The table below lists the mean nearest-neighbour distance and effective electron mass of 8 crystals that contain silicon. All values were calculated with PBEsol in the unnamed code.

| crystal | structure | mean nearest-neighbour distance (Å) | electron mass (mₑ) |
|---|---|---|---|
| SiSn5C6 | P31m | 2.0487 | 0.169 |
| Si4GeC5 | R3m | 1.8903 | 0.299 |
| Si2GeSnO8 | Pm | 1.8337 | 0.328 |
| Si3Ge3N8 | Cc | 1.7558 | 0.383 |
| SiGeO4 | F-43m | 1.6275 | 0.488 |
| ZrSi4GeO12 | C222 | 1.6435 | 0.670 |
| HfSiSn2O8 | P3m1 | 1.7884 | 0.687 |
| Zr4SiO10 | R-3m | 2.0694 | 2.196 |

The mean nearest-neighbour distance does not follow the effective electron mass in any clear way for these crystals. Of all the crystals in the table, Zr4SiO10 has the largest effective electron mass, 2.196 mₑ, and SiSn5C6 has the smallest, 0.169 mₑ.